Table of energy above the bulk, work function and maximum atomic spin moment for sheets that contain iron

Using rev-vdW-DF2 in VASP, we calculate the energy above the bulk, work function and maximum atomic spin moment for each of 13 sheets that contain iron. The table shows the values.

\begin{tabular}{lrrrr}
\hline
crystal & form & energy above the bulk (J/m²) & work function (eV) & max. spin moment of an atom (μB) \\
\hline
MnFeCl4 & 2 layers & 0.224 & 5.8 & 4.411 \\
FeCuCl4 & single layer & 0.218 & 6.4 & 3.668 \\
FeH2O2 & 3 layers & 0.544 & 2.1 & 3.609 \\
VFeBr6 & single layer & 0.250 & 6.0 & 3.577 \\
TiFeCl6 & single layer & 0.239 & 6.0 & 3.558 \\
FeNiCl4 & single layer & 0.237 & 5.9 & 3.544 \\
FeCl2 & 3 layers & 0.244 & 5.7 & 3.498 \\
FeBr2 & 3 layers & 0.251 & 5.4 & 3.452 \\
FeI2 & 2 layers & 0.252 & 5.1 & 3.361 \\
FePS3 & single layer & 0.322 & 5.5 & 3.217 \\
FeBiSbTe4 & single layer & 0.347 & 4.6 & 3.088 \\
MnFeTe2 & 4 layers & 0.473 & 4.6 & 2.220 \\
FeTe & 3 layers & 0.436 & 4.5 & 2.014 \\
\hline
\end{tabular}

The energy above the bulk ranges from 0.218 J/m² for FeCuCl4 to 0.544 J/m² for FeH2O2. We see energy above the bulk and work function move in opposite directions in most rows: a crystal with a higher energy above the bulk usually has a smaller work function. The tendency does not hold for VFeBr6 and MnFeCl4. Although VFeBr6 has the higher energy above the bulk of the two, 0.250 J/m² against 0.224 J/m², its work function of 6.0 eV is larger than the 5.8 eV of MnFeCl4. We split the table into the 3 crystals that contain tellurium and the others. The mean energy above the bulk is 0.419 J/m² for the first group and 0.278 J/m² for the second.